Take 15 cobalt-doped crystals. Their substitution energy, density of states near the Fermi level, change in volume per atom and distance to the site's neighbours were worked out with r2SCAN in the unnamed code, and that is what the table shows.

<table>
<tr><th>crystal</th><th>crystal structure</th><th>defect</th><th>substitution energy (eV)</th><th>DOS within 0.4 eV of the Fermi level (states/eV per atom)</th><th>change in volume (%)</th><th>mean distance to neighbours (Å)</th></tr>
<tr><td>Fe6Si</td><td>R-3m</td><td>Co-doped, cell of 28 atoms</td><td>−0.18</td><td>0.577</td><td>−0.2</td><td>2.446</td></tr>
<tr><td>LiFeP</td><td>P4/nmm</td><td>Co-doped, cell of 24 atoms</td><td>−0.67</td><td>0.409</td><td>−0.3</td><td>2.200</td></tr>
<tr><td>NiTe</td><td>NiAs type</td><td>Co-doped, +0.5% biaxial strain in the (0001) plane, cell of 32 atoms</td><td>0.40</td><td>0.625</td><td>−0.1</td><td>2.638</td></tr>
<tr><td>AlCu</td><td>C2/m</td><td>Co-doped, cell of 30 atoms</td><td>−0.45</td><td>0.212</td><td>−0.7</td><td>2.536</td></tr>
<tr><td>MnAl12</td><td>Im-3</td><td>Co-doped, cell of 52 atoms</td><td>−0.03</td><td>0.282</td><td>−0.1</td><td>2.656</td></tr>
<tr><td>Os</td><td>hcp</td><td>Co-doped, cell of 36 atoms</td><td>0.68</td><td>0.589</td><td>−0.6</td><td>2.689</td></tr>
<tr><td>IrSn2</td><td>fluorite</td><td>Co-doped, cell of 24 atoms</td><td>1.11</td><td>0.430</td><td>−1.2</td><td>2.683</td></tr>
<tr><td>AlCu3Pt4</td><td>I4/mmm</td><td>Co-doped, cell of 32 atoms</td><td>0.93</td><td>0.402</td><td>−0.5</td><td>2.656</td></tr>
<tr><td>NbN</td><td>WC type</td><td>Co-doped, cell of 36 atoms</td><td>3.89</td><td>0.152</td><td>−0.8</td><td>2.297</td></tr>
<tr><td>VIr3</td><td>Cu3Au type</td><td>Co-doped, cell of 32 atoms</td><td>0.75</td><td>0.589</td><td>−0.8</td><td>2.653</td></tr>
<tr><td>In2Pt</td><td>antifluorite</td><td>Co-doped, cell of 24 atoms</td><td>2.24</td><td>0.427</td><td>−1.4</td><td>2.666</td></tr>
<tr><td>LaGa2PtIr</td><td>Cmme</td><td>Co-doped, cell of 30 atoms</td><td>2.20</td><td>0.507</td><td>−1.1</td><td>2.389</td></tr>
<tr><td>Ni2Ge</td><td>P6_3/mmc</td><td>Co-doped, cell of 36 atoms</td><td>0.51</td><td>0.567</td><td>−0.2</td><td>2.600</td></tr>
<tr><td>LaCu2Si2</td><td>I4/mmm</td><td>Co-doped, cell of 25 atoms</td><td>0.21</td><td>0.343</td><td>−0.6</td><td>2.320</td></tr>
<tr><td>NiB</td><td>Cmcm</td><td>Co-doped, cell of 24 atoms</td><td>−0.15</td><td>0.297</td><td>−0.3</td><td>2.114</td></tr>
</table>

If you run down the column, Co-doped NbN has the highest substitution energy at 3.89 eV, and Co-doped LiFeP has the lowest at −0.67 eV. If you sort by substitution energy, the changes in volume per atom tend to drop as you go, so a higher substitution energy mostly goes with a smaller change in volume per atom. An exception is Co-doped Ni2Ge: its substitution energy is higher than that of Co-doped AlCu (0.51 eV against −0.45 eV), yet its change in volume per atom is larger (−0.2 % against −0.7 %). Another exception shows up when you put Co-doped NiTe next to Co-doped LiFeP. The substitution energy of Co-doped NiTe is higher, 0.40 eV to −0.67 eV, while its change in volume per atom is larger, −0.1 % to −0.3 %. Averaged over the 3 crystals that contain platinum, the substitution energy is 1.79 eV. For the remaining ones it is 0.51 eV.

The energies are for atoms exchanged with the pure elements, and the defects are neutral.